# Computed values of maximum gap near the Fermi level and maximum atomic spin moment in point defects in crystals that contain gallium

The unnamed code was used with r2SCAN to calculate maximum gap near the Fermi level and maximum atomic spin moment. The calculations cover 10 point defects in crystals that contain gallium. The table below gives the results. PBE was used for an earlier relaxation of the crystal structures.

| crystal | crystal structure | defect | max. gap near the Fermi level (eV) | max. spin moment of an atom (μB) |
|---|---|---|---|---|
| LaSc2GaO6 | R3 | Sc vacancy (site 2 of 2), cell of 39 atoms | 4.436 | 0.4 |
| Al2GaN3 | Cm | Hg-doped, cell of 36 atoms | 2.522 | 0.2 |
| Al2GaInO6 | Cm | Al vacancy (6-fold site), cell of 29 atoms | 2.458 | 0.6 |
| Sc3AlGa2N6 | Cm | S-doped, cell of 36 atoms | 1.996 | 0.1 |
| Al3Ga2InN6 | P1 | Ga vacancy (site 2 of 2), cell of 35 atoms | 1.464 | 0.5 |
| GaInS3 | R3c | In vacancy, cell of 29 atoms | 0.649 | 0.3 |
| AlGa2As3 | Imm2 | Fe-doped, cell of 30 atoms | 0.531 | 3.5 |
| Ga4GeS8 | C2/m | As-doped, cell of 39 atoms | 0.518 | 0.3 |
| YGa9In2N12 | P1 | Ga vacancy (site 4 of 9), cell of 23 atoms | 0.516 | 0.6 |
| GaInP2 | Pmn2_1 | P vacancy (next to 1 Ga and 3 In), −2.25% biaxial strain in the (001) plane, cell of 31 atoms | 0.348 | 0.1 |

In this table, the maximum gap near the Fermi level and the maximum atomic spin moment show no clear relation.